Below are the effective electron mass and volume per atom of 8 crystals that contain scandium, obtained from PBEsol calculations in SIESTA 5.4.2. The mean atomic mass is not a calculated result but follows directly from the chemical formula. Whether every crystal listed here can actually be made is not settled by such calculations, and some are known only on paper.

```
crystal,electron mass (mₑ),volume per atom (Å³),mean atomic mass (u)
ScGaN2 (P3m1),0.3,12.893,35.7
La2YScO6 (P-3m1),0.5,15.933,50.8
Sc2Sn2O7 (C2/m),0.5,14.559,39.9
ScGaO3 (P6_3/mmc),0.4,11.068,32.5
ScAl2N3 (P3m1),1.0,11.750,23.5
ScAlGaInO6 (R3),0.3,10.508,35.2
ScInO3 (Cm),0.3,12.551,41.6
ScAlGa2O6 (R3),0.4,9.997,30.7
```

No crystal in the table exceeds La2YScO6 in volume per atom, at 15.933 Å³, and none falls below ScAlGa2O6, at 9.997 Å³. Crystals with a higher mean atomic mass tend to have a larger volume per atom as well. One departure from this trend concerns ScAlGaInO6 and ScAl2N3. Although the mean atomic mass of ScAlGaInO6 is higher (35.2 u versus 23.5 u), its volume per atom is smaller (10.508 Å³ versus 11.750 Å³). The 3 crystals that contain aluminium have a mean volume per atom of 10.752 Å³, the others one of 13.401 Å³.